Aluminium-doped crystals compared by distance to the site's neighbours and substitution energy

The table lists the distance to the site's neighbours and substitution energy of 15 aluminium-doped crystals, all calculated with PBE in the unnamed code.

```
crystal,crystal structure,defect,mean distance to neighbours (Å),substitution energy (eV)
Mg3Zn5O8,Cm,"Al-doped, cell of 32 atoms",1.816,-2.535
HgS,P6_3mc,"Al-doped, cell of 36 atoms",2.319,-1.837
Zn2Cd2SiGeS8,C2/m,"Al-doped, cell of 56 atoms",2.465,-1.746
Ge3SnC4,Pm,"Al-doped, cell of 32 atoms",2.025,-0.899
Pd2SiGe,Pmc2_1,"Al-doped, cell of 32 atoms",2.683,-0.692
Sn4As3P,Pm-3m,"Al-doped, cell of 32 atoms",2.724,-0.243
MnZn,CsCl type,"Al-doped, cell of 32 atoms",2.628,-0.182
MgGeP2,Pna2_1,"Al-doped, cell of 32 atoms",2.370,-0.117
LuGa5Co,P4/mmm,"Al-doped, cell of 28 atoms",2.486,-0.087
In2Ni3S2,R-3m,"Al-doped, cell of 28 atoms",2.615,-0.012
ZnHg2Te3,C2,"Al-doped, cell of 24 atoms",2.677,0.024
MnZnS2,Cm,"Al-doped, cell of 32 atoms",2.297,0.234
CaZn2Sb2,P-3m1,"Al-doped, cell of 30 atoms",2.724,0.443
SiGeO4,Cmmm,"Al-doped, cell of 48 atoms",1.898,0.607
Si5GeN8,I-4,"Al-doped, cell of 56 atoms",1.887,0.751
```

Al-doped HgS and Al-doped MnZnS2 match in distance to the site's neighbours, 2.319 Å to 2.297 Å, yet differ clearly in substitution energy, -1.837 eV to 0.234 eV. In this table, distance to the site's neighbours and substitution energy show no clear relation. We treat the defects as neutral, with energies for atoms exchanged with the pure elements.